For this report I calculated the mean nearest-neighbour distance and surface energy of 7 films with (010) faces, using PET-OMat-S in UPET, and the results are gathered in the table below.

| crystal | crystal structure | film | mean nearest-neighbour distance (Å) | surface energy (J/m²) |
|---|---|---|---|---|
| GeSnSb2Te5(010) | Cm | 12.4 Å | 2.858 | 0.08 |
| BiSb(010) | P2_1/m | 6.7 Å | 2.898 | 0.52 |
| AlIn3Pt2(010) | Cmmm | 6.3 Å | 2.642 | 0.93 |
| VWO4(010) | Cmmm | 3.4 Å | 1.988 | 0.96 |
| Si7C(010) | Cm | 7.3 Å | 2.103 | 1.21 |
| ZrPtSi2(010) | Pmc2_1 | 13.9 Å | 2.543 | 2.10 |
| AlBN2(010) | Cm | 4.0 Å | 1.526 | 2.49 |

The mean nearest-neighbour distance is largest for BiSb(010), at 2.898 Å, and smallest for AlBN2(010), at 1.526 Å. On the whole, crystals with a higher surface energy have a smaller mean nearest-neighbour distance, although the pattern is not perfect. ZrPtSi2(010) and VWO4(010) are a case where the tendency fails, since ZrPtSi2(010) has the higher surface energy (2.10 J/m² compared with 0.96 J/m²) but a mean nearest-neighbour distance that is larger (2.543 Å compared with 1.988 Å).